This table lists the defect formation energy, maximum shift of a host atom and outward shift of the neighbours of 14 point defects in crystals that contain oxygen. All values were calculated with PET-OMAD-S in UPET 0.3.1.

```
crystal       crystal structure                                              defect  defect formation energy (eV)  max. shift of a host atom (Å)  mean outward shift of neighbours (Å)
ReWO6                    P4/mmm                        Re vacancy, cell of 31 atoms                         12.73                            0.2                                 0.074
Sc2CO                     P-6m2  Sc vacancy (next to 2 C and 3 O), cell of 31 atoms                          5.66                            0.3                                 0.234
HfWSi4Sn2O16              P-4m2    W-on-Si antisite (site 2 of 3), cell of 24 atoms                          5.22                            0.7                                 0.189
CsOs2O6                   Fd-3m                        Cs vacancy, cell of 35 atoms                          3.32                            0.2                                 0.069
MgGa2O4                  spinel                 Ga-on-Mg antisite, cell of 28 atoms                          3.01                            0.1                                -0.064
MgZnCdO3                   P3m1                 Zn-on-Mg antisite, cell of 24 atoms                          2.80                            0.0                                 0.017
RuBiO3                      R3c                 Ru-on-Bi antisite, cell of 30 atoms                          2.17                            0.4                                -0.193
Ta2O5                      Cmmm           O vacancy (site 1 of 3), cell of 27 atoms                          2.10                            0.1                                 0.016
RuO2                   P4_2/mnm                         O vacancy, cell of 23 atoms                          2.06                            0.1                                -0.066
Zr2HfTiO8                 I-42m                 Ti-on-Zr antisite, cell of 24 atoms                          1.38                            0.2                                -0.176
W3MoO12                    P4mm    Mo-on-W antisite (site 1 of 3), cell of 32 atoms                          0.95                            0.0                                -0.006
AlInCu2O4                  P2/m          Cu vacancy (site 1 of 2), cell of 31 atoms                          0.76                            0.2                                 0.037
MgZnCd2O4                    Pm   Zn-on-Cd antisite (site 2 of 2), cell of 32 atoms                         -0.83                            0.2                                -0.184
Si2SnO6                      C2                 Si-on-Sn antisite, cell of 36 atoms                         -4.33                            0.4                                -0.305
```

Now compare defect formation energy and outward shift of the neighbours. Crystals with a higher defect formation energy mostly have a larger outward shift of the neighbours as well. This is a tendency, not a strict rule. Here is a case that breaks the rule. The Ru-on-Bi antisite in RuBiO3 has a defect formation energy of 2.17 eV, the Cu vacancy in AlInCu2O4 one of 0.76 eV. So the defect formation energy is higher for the Ru-on-Bi antisite in RuBiO3. Its outward shift of the neighbours is -0.193 Å, though, and that is smaller than 0.037 Å for the Cu vacancy in AlInCu2O4.